This table holds calculated bulk modulus and lattice parameter b for 6 crystals of space group Pc. The method was Stillinger-Weber, run in LAMMPS 22 Jul 2025. One column is different: the mean atomic mass is taken from the formula, not from the calculations.

| crystal | bulk modulus (GPa) | mean atomic mass (u) | b (Å) |
|---|---|---|---|
| ZnCd2HgS4 | 65.8 | 77 | 8.119 |
| Zn2Cd2Hg2Se3S3 | 65.4 | 91 | 8.237 |
| Zn2Cd4Se3S3 | 64.6 | 76 | 8.232 |
| Zn3Cd3Te2Se2S2 | 63.5 | 84 | 8.360 |
| ZnCd3Se4 | 57.2 | 90 | 8.420 |
| Zn2CdHgTe2Se2 | 53.8 | 107 | 8.599 |

Zn2CdHgTe2Se2 has the largest lattice parameter b in the table, at 8.599 Å. ZnCd2HgS4 has the smallest lattice parameter b, at 8.119 Å. On the whole, a crystal with a larger lattice parameter b has a lower bulk modulus. This is a tendency, not a law. Zn2Cd2Hg2Se3S3 and Zn2Cd4Se3S3 break the pattern. With 8.237 Å against 8.232 Å, Zn2Cd2Hg2Se3S3 has the larger lattice parameter b. Its bulk modulus of 65.4 GPa is higher than the 64.6 GPa of Zn2Cd4Se3S3.